This table holds the density of states near the Fermi level and maximum atomic spin moment for 8 point defects in crystals that contain oxygen. None of it is measured: the numbers were computed with PBE, using VASP.

```
crystal    crystal structure                      defect  DOS within 0.4 eV of the Fermi level (states/eV per atom)  max. spin moment of an atom (μB)
MnIn2FeO6              P-6m2                    12.5% Sn                                                       0.22                             3.886
AlCuSnO4                Imma                     12.5% N                                                       0.22                             0.339
CuO                   P6_3mc   B-doped, cell of 36 atoms                                                       1.01                             0.288
Sr2MgReO6              Fm-3m   S-doped, cell of 40 atoms                                                       0.30                             0.876
FeCuSeO                 P3m1                    11.1% Cl                                                       0.71                             3.588
NiAgO2                  R-3m                      25% Ge                                                       0.33                             1.033
NiO                rock salt  Bi-doped, cell of 32 atoms                                                       0.49                             1.536
Cu4SiGeO8                I-4                     12.5% N                                                       0.35                             0.411
```

No crystal in the table has a maximum atomic spin moment above that of MnIn2FeO6 with 12.5% Sn (3.886 μB) or below that of B-doped CuO (0.288 μB). Knowing the maximum atomic spin moment of a crystal here does not tell you much about its density of states near the Fermi level.